All values below are calculated results, not measurements: entropy at 298 K, bulk modulus, linear thermal expansion coefficient at 300 K and volume per atom of 6 crystals of the Cu3Au type that contain calcium, obtained with PBEsol using VASP 6.6.1.

```
crystal	entropy at 298 K (J/(K·mol of atoms))	bulk modulus (GPa)	linear thermal expansion at 300 K (×10⁻⁶/K)	volume per atom (Å³)
CaTl3	54.9	38.9	27.8	27.072
CaLa3	52.8	26.1	9.6	35.225
CaPb3	52.3	43.7	20.9	28.811
Sr3Ca	51.4	13.5	21.3	48.928
CaAg3	46.6	66.8	30.8	19.777
SrCa3	45.3	16.1	20.7	43.221
```

The bulk modulus of CaAg3 is the highest in the set (66.8 GPa), and that of Sr3Ca is the lowest (13.5 GPa). There is an inverse tendency between volume per atom and bulk modulus. Where the volume per atom is larger, the bulk modulus is mostly lower. CaPb3 goes against this: its volume per atom is larger than that of CaTl3 (28.811 Å³ against 27.072 Å³), yet its bulk modulus is higher (43.7 GPa against 38.9 GPa).